**Calculated density and mean nearest-neighbour distance for crystals of space group R-3m**

For 10 crystals of space group R-3m, the table gives the density and mean nearest-neighbour distance as calculated with revPBE+D3(BJ). The calculations were run in CP2K. Unlike the other columns, the mean atomic mass was not calculated but taken from the formula.

| crystal | mean atomic mass (u) | density (g/cm³) | mean nearest-neighbour distance (Å) |
|---|---|---|---|
| MgO2 | 18.77 | 3.01 | 1.6957 |
| Al2SbP | 51.67 | 4.64 | 2.5747 |
| Ag2BrCl | 82.77 | 6.20 | 2.7888 |
| Sb8Te9 | 124.85 | 6.74 | 3.0122 |
| Cd2TeSe | 107.85 | 7.31 | 2.8717 |
| BiSbTe3 | 142.71 | 7.43 | 3.0664 |
| ZnPbSe2 | 107.63 | 7.77 | 2.7702 |
| AgBiSe2 | 118.70 | 8.32 | 2.8434 |
| AuBiSe2 | 140.97 | 10.09 | 2.8160 |
| Bi | 208.98 | 10.28 | 3.0831 |

- As a rule, a larger mean nearest-neighbour distance goes with a higher mean atomic mass in this table, with some exceptions.
- Compare Cd2TeSe and AuBiSe2: the mean nearest-neighbour distance is larger for Cd2TeSe (2.8717 Å, against 2.8160 Å), but the mean atomic mass is lower (107.85 u, against 140.97 u).
- The smallest mean nearest-neighbour distance belongs to MgO2, at 1.6957 Å. The largest belongs to Bi, at 3.0831 Å.